## Density and volume per atom of crystals of three elements

The table below contains 16 crystals of three elements. For each of them it gives the density and volume per atom, which were calculated with PBEsol using VASP.

| crystal | density (g/cm³) | volume per atom (Å³) |
|---|---|---|
| AlOs2W (Heusler) | 17.2 | 14.281 |
| Hf3WO8 (Pmmm) | 11.3 | 10.364 |
| TiCo4W (Pmma) | 11.1 | 11.665 |
| Ga3Ni2Ru (P-3m1) | 9.5 | 12.458 |
| ZrPtSi2 (Pmc2_1) | 8.8 | 16.197 |
| FeCoAs2 (Pmn2_1) | 8.6 | 12.814 |
| Al4Ni3Cu (P4/mmm) | 6.0 | 12.004 |
| NaCu4Se4 (P-3m1) | 5.8 | 18.844 |
| VTeO (Pmn2_1) | 5.8 | 18.629 |
| CoNi3Si8 (Pm-3m) | 5.0 | 12.806 |
| AlGa2As3 (Imm2) | 4.8 | 22.771 |
| Y3MgO (Pm-3m) | 4.7 | 21.810 |
| Rb2Co3S4 (Fmmm) | 4.1 | 21.209 |
| Si4Ge3Sn (P2_1/m) | 4.1 | 22.594 |
| CaMg3S4 (Pm-3m) | 2.7 | 18.797 |
| TiCO4 (F-43m) | 2.1 | 16.300 |

There is a tendency, with some exceptions, for the volume per atom to be smaller in crystals where the density is higher. Compare AlGa2As3 with TiCO4. Although AlGa2As3 has the higher density (4.8 g/cm³, against 2.1 g/cm³ for TiCO4), its volume per atom of 22.771 Å³ is larger than the 16.300 Å³ of TiCO4. The heavier atoms of AlGa2As3 account for its higher density. At 65 u on average against 21 u for TiCO4, they outweigh the effect of the larger volume per atom in AlGa2As3. Likewise, AlOs2W has a higher density than Al4Ni3Cu (17.2 g/cm³ and 6.0 g/cm³), yet the volume per atom of AlOs2W (14.281 Å³) is larger than the volume per atom of Al4Ni3Cu (12.004 Å³). AlOs2W is denser than Al4Ni3Cu even though its volume per atom is larger. The reason is that its atoms are heavier on average, 148 u against 43 u. Of all crystals in the table, AlGa2As3 has the largest volume per atom (22.771 Å³) and Hf3WO8 the smallest (10.364 Å³).